Listed here are 11 crystals of four elements together with their density, minimum direct gap, transverse speed of sound and volume per atom. The values come from r2SCAN+D3(BJ) calculations run in VASP.

```
crystal,structure,density (g/cm³),minimum direct gap (eV),transverse speed of sound (km/s),volume per atom (Å³)
Al3GaSb2P2,P-4m2,3.917,1.070,3.23,24.2
AlGaIn2P4,P3m1,4.122,1.238,3.19,22.7
Al3BSb2As2,Amm2,4.358,0.208,3.20,23.1
Al3GaSb2As2,Amm2,4.404,0.832,2.96,25.6
Al3InSb2As2,Amm2,4.529,0.696,2.75,27.0
AlGaInAs3,P3m1,4.972,0.693,2.81,24.3
Ga3SbAsP,Imm2,5.160,0.723,2.74,23.4
AlGaIn2As4,Pmm2,5.167,0.827,2.66,25.1
AlGaInSb3,P3m1,5.204,0.248,2.27,30.7
AlGaIn2Sb4,Pmm2,5.344,0.540,2.25,31.6
In3SbAsP,Imm2,5.420,0.159,2.25,29.2
```

As a rule, the transverse speed of sound is lower where the density is higher, though the trend is not strict. One exception is Al3BSb2As2. Its density of 4.358 g/cm³ is higher than the 4.122 g/cm³ of AlGaIn2P4, but its transverse speed of sound, 3.20 km/s, is higher than that of AlGaIn2P4, 3.19 km/s. Of the crystals listed, 7 contain indium. Their mean transverse speed of sound is 2.60 km/s, compared with 3.03 km/s for the others.